## On the Young's modulus, volume per atom, maximum zone-centre phonon frequency without LO shift and elastic constant C33 of crystals of space group P-6

For 9 crystals of space group P-6, the Young's modulus, volume per atom, maximum zone-centre phonon frequency without LO shift and elastic constant C33 were calculated in SevenNet with SevenNet-0, and the table collects the results.

```
crystal      Young's modulus (GPa)  volume per atom (Å³)  max. phonon at Γ, no LO shift (cm⁻¹)  C33 (GPa)
Ta5NbN6                     224.06                  11.6                                 606.6      558.6
Ta5NbC6                     225.70                  12.2                                 745.7      507.9
TaNbVN3                     154.71                  11.0                                 587.8      500.4
TaNbC2                      221.53                  12.3                                 736.1      486.8
Hf2Co12P7                   160.88                  11.6                                 401.7      276.0
MgAuPt4                      96.47                  16.1                                 250.4      243.5
MgCdPt4                      84.53                  16.5                                 242.5      234.1
Ti3Ir3Si2Ge                 115.24                  15.0                                 402.1      227.3
LaSmCl6                      42.95                  26.4                                 240.7       66.4
```

Crystals with a higher Young's modulus mostly had a higher maximum zone-centre phonon frequency without LO shift as well. This did not hold for Ta5NbN6 and TaNbC2. Ta5NbN6 had a higher Young's modulus (224.06 GPa, against 221.53 GPa for TaNbC2), and yet its maximum zone-centre phonon frequency without LO shift was lower: 606.6 cm⁻¹ against 736.1 cm⁻¹.